This entry collects density of states near the Fermi level, formation energy and lattice parameter c of 6 crystals of space group Cmmm that contain phosphorus, each obtained with PBEsol in VASP 6.6.1.

```
crystal  DOS within 0.2 eV of the Fermi level (states/eV per atom)  formation energy (eV/atom)   c (Å)
Al4Sb3P                                                       0.49                      0.1072  3.2515
GaIn3P4                                                       0.53                     -0.0147  3.7787
TaPF                                                          0.41                     -1.0481  2.7193
VPF                                                           0.55                     -1.1727  2.9107
SbPO4                                                         0.07                     -1.4374  2.7826
VPO4                                                          0.38                     -2.1429  2.6558
```

The density of states near the Fermi level of VPF, 0.55 states/eV per atom, is the highest density of states near the Fermi level listed, while that of SbPO4, 0.07 states/eV per atom, is the lowest density of states near the Fermi level. In general, the lattice parameter c is larger where the density of states near the Fermi level is higher. The tendency does not hold for TaPF and SbPO4. With a higher density of states near the Fermi level (0.41 states/eV per atom against 0.07 states/eV per atom), TaPF still has a smaller lattice parameter c (2.7193 Å against 2.7826 Å).